# Films with (001) faces: density of states near the Fermi level and work function

Calculated density of states near the Fermi level and work function are given for 14 films with (001) faces, using PBE as implemented in SIESTA 5.4.2. Prior to these calculations, the geometries were relaxed using LDA.

\begin{tabular}{lrrrr}
\hline
crystal & crystal structure & film & DOS within 0.2 eV of the Fermi level (states/eV per atom) & work function (eV) \\
\hline
CaGe(001) & Cmcm & 3.9 Å & 1.10 & 2.4 \\
Ti2W7(001) & – & 14 Å, Ti at the surface & 0.78 & 2.6 \\
HfC(001) & rock salt & 4.6 Å & 0.13 & 2.8 \\
Ti3O5(001) & Cmcm & 9.7 Å & 0.46 & 2.9 \\
Ti2Ag(001) & – & 12 Å, Ti at the surface & 1.51 & 3.3 \\
W(001) & – & 14 Å, W at the surface & 0.70 & 3.6 \\
HfTiAg(001) & – & 12 Å, Hf at the surface & 1.02 & 3.6 \\
Co4Cu(001) & Immm & 12.2 Å & 1.02 & 4.0 \\
HfGe2(001) & Cmcm & 9.3 Å & 0.35 & 4.1 \\
Ni3Sn4(001) & C2/m & 5.0 Å & 0.69 & 4.1 \\
Ru(001) & fcc & 13.1 Å & 1.31 & 4.6 \\
Au2W7(001) & – & 14 Å, Au at the surface & 0.69 & 4.8 \\
CuSe2(001) & Pa-3 & 12.0 Å & 0.56 & 5.0 \\
Ni2CuPt2Ir(001) & – & 12 Å, Ir at the surface & 1.40 & 5.4 \\
\hline
\end{tabular}

No clear relation between work function and density of states near the Fermi level is apparent in this table. With 1.51 states/eV per atom, the density of states near the Fermi level of Ti2Ag(001) is the highest in the set. At the other end, HfC(001) has 0.13 states/eV per atom. Among the 3 crystals that contain hafnium, the mean density of states near the Fermi level is 0.50 states/eV per atom. For all others it is 0.93 states/eV per atom.